Fermi velocity and density of states near the Fermi level for crystals of three elements

Here we look at 7 crystals of three elements. Their Fermi velocity and density of states near the Fermi level were calculated with PBE, using SIESTA, and are collected in the table. The crystal structures used here had been relaxed beforehand with PBEsol. The mean atomic mass is taken from the formula, not computed in the calculations.

<table>
<tr><th>crystal</th><th>structure</th><th>mean Fermi velocity (×10⁵ m/s)</th><th>DOS within 0.2 eV of the Fermi level (states/eV per atom)</th><th>mean atomic mass (u)</th></tr>
<tr><td>In2SbAs</td><td>Cm</td><td>8.988</td><td>0.41</td><td>106.6</td></tr>
<tr><td>Nb2GaRh</td><td>Pmmm</td><td>4.876</td><td>0.60</td><td>89.6</td></tr>
<tr><td>NbNiSi2</td><td>Pmmm</td><td>4.207</td><td>0.50</td><td>51.9</td></tr>
<tr><td>LaMg2Mn</td><td>P4/mmm</td><td>3.464</td><td>0.98</td><td>60.6</td></tr>
<tr><td>TiAgRu2</td><td>P4/mmm</td><td>3.094</td><td>1.16</td><td>89.5</td></tr>
<tr><td>CoNiRu</td><td>I4mm</td><td>3.022</td><td>1.41</td><td>72.9</td></tr>
<tr><td>Co2NiCu</td><td>I4/mmm</td><td>2.707</td><td>1.14</td><td>60.0</td></tr>
</table>

Here the Fermi velocity and the density of states near the Fermi level tend to move in opposite directions. A case that runs against it is Nb2GaRh, whose Fermi velocity of 4.876 ×10⁵ m/s exceeds the 4.207 ×10⁵ m/s of NbNiSi2, while its density of states near the Fermi level of 0.60 states/eV per atom is higher than the value for NbNiSi2, 0.50 states/eV per atom. In this set, no crystal has a density of states near the Fermi level above that of CoNiRu (1.41 states/eV per atom), and none has one below that of In2SbAs (0.41 states/eV per atom).